## Table of density of states near the Fermi level, degree of spin polarisation near the Fermi level and maximum atomic spin moment for crystals that contain hafnium

The table lists the calculated density of states near the Fermi level, degree of spin polarisation near the Fermi level and maximum atomic spin moment of 15 crystals that contain hafnium, obtained with PBE in CP2K. Unlike the other columns, the mean atomic mass follows directly from the formula.

```
crystal      structure  DOS within 0.2 eV of the Fermi level (states/eV per atom)  mean atomic mass (u)  degree of spin polarisation (%)  max. spin moment of an atom (μB)
Ba2HfCrO6       P4/mmm                                                       0.39                    60                            100.0                               2.2
HfVO4            I-4m2                                                       0.58                    49                             99.8                               1.2
La2HfCoO6        Fm-3m                                                       0.50                    61                             98.2                               2.6
SrCaHfRuO6       F-43m                                                       0.26                    50                             94.0                               1.4
HfCr2CN2        I4/mmm                                                       0.44                    54                             65.8                               2.9
SrHfTi2O6          R32                                                       0.36                    46                             60.7                               0.9
HfCrN2           P-6m2                                                       0.43                    65                             51.4                               2.7
HfNbFe4          F-43m                                                       0.97                    82                             21.8                               1.9
Zr2HfCrN4          R3m                                                       0.27                    59                             21.7                               2.4
HfMnW             Imma                                                       0.62                   139                             18.8                               1.4
Hf2Ta3MnSb2         Pm                                                       0.76                   150                             14.6                               2.5
HfVGa4            Pmmm                                                       0.47                    85                             11.4                               1.2
Hf3Co3Si2Ge      P-62m                                                       0.59                    93                              9.3                               0.4
Hf2CrN3          P-3m1                                                       0.31                    75                              8.4                               2.4
Hf3VCN3           Amm2                                                       0.31                    80                              7.1                               1.3
```

For these crystals, maximum atomic spin moment and degree of spin polarisation near the Fermi level are not clearly related. Of all entries, HfCr2CN2 has the largest maximum atomic spin moment and Hf3Co3Si2Ge the smallest maximum atomic spin moment, with 2.9 μB and 0.4 μB. The mean maximum atomic spin moment is 2.5 μB for the 5 crystals that contain chromium and 1.5 μB for the others.